The table lists substitution energy and maximum gap near the Fermi level for 11 point defects in crystals that contain magnesium. All values were calculated with r2SCAN in VASP 6.6.1.

\begin{tabular}{lrrrr}
\hline
crystal & crystal structure & defect & substitution energy (eV) & max. gap near the Fermi level (eV) \\
\hline
MgZn2Hg2Te5 & I-4m2 & Au-doped, cell of 50 atoms & 2.62 & 0.6 \\
MgZn4O5 & I4/mmm & Cu-doped, cell of 50 atoms & 2.06 & 0.7 \\
CaMg2Bi2 & P-3m1 & Sb-doped, cell of 30 atoms & -0.43 & 1.1 \\
MgGeP2 & I-42d & Ag-doped, cell of 40 atoms & 2.22 & 1.3 \\
Mg4ZnHgSe2S4 & Cm & I-doped, cell of 24 atoms & 2.03 & 1.5 \\
MgZnO2 & P3m1 & Ni-doped, cell of 36 atoms & 2.17 & 1.5 \\
Mg2InPN4 & Pmn2\_1 & Hg-doped, cell of 64 atoms & 3.41 & 1.9 \\
MgAlInSe4 & I-4 & Si-doped, cell of 56 atoms & 2.91 & 2.2 \\
MgSe & wurtzite & I-doped, cell of 72 atoms & 2.75 & 3.3 \\
MgCN2 & R-3m & Se-doped, cell of 64 atoms & 5.53 & 3.3 \\
MgO & rock salt & Re-doped, cell of 54 atoms & 8.13 & 3.4 \\
\hline
\end{tabular}

The maximum gap near the Fermi level ranges from 0.6 eV for Au-doped MgZn2Hg2Te5 to 3.4 eV for Re-doped MgO. Crystals with a larger maximum gap near the Fermi level tend to have a higher substitution energy. I-doped Mg4ZnHgSe2S4 breaks the tendency. With 1.5 eV, its maximum gap near the Fermi level is larger than the 0.6 eV of Au-doped MgZn2Hg2Te5. Its substitution energy of 2.03 eV is lower than the 2.62 eV of Au-doped MgZn2Hg2Te5. The crystals that contain zinc, 4 of them, have a mean maximum gap near the Fermi level of 1.1 eV. For those that do not, it is 2.4 eV. The defects are neutral. Their energies are for atoms exchanged with the pure elements.